Calculations with the unnamed plane-wave code at the PBE level yielded the lattice parameter c and transverse speed of sound reported below for 9 crystals of space group C222.

<table>
<tr><th>crystal</th><th>c (Å)</th><th>transverse speed of sound (km/s)</th></tr>
<tr><td>Ti3SnO8</td><td>5.43</td><td>3.3</td></tr>
<tr><td>TiSn3O8</td><td>5.61</td><td>3.0</td></tr>
<tr><td>Zr3TiO8</td><td>5.62</td><td>3.1</td></tr>
<tr><td>Zr3HfO8</td><td>5.70</td><td>2.7</td></tr>
<tr><td>AlGa4InAs6</td><td>5.81</td><td>2.7</td></tr>
<tr><td>In6AsP5</td><td>6.00</td><td>2.5</td></tr>
<tr><td>Cd6TeSeS4</td><td>6.09</td><td>1.8</td></tr>
<tr><td>WMo2Sn6</td><td>7.50</td><td>2.6</td></tr>
<tr><td>W2MoSn6</td><td>7.51</td><td>2.5</td></tr>
</table>

In general, a larger lattice parameter c goes along with a lower transverse speed of sound in this set. This trend does not hold for every pair, however. Of WMo2Sn6 and In6AsP5, WMo2Sn6 has the larger lattice parameter c (7.50 Å against 6.00 Å), yet its transverse speed of sound (2.6 km/s) is higher than that of In6AsP5 (2.5 km/s).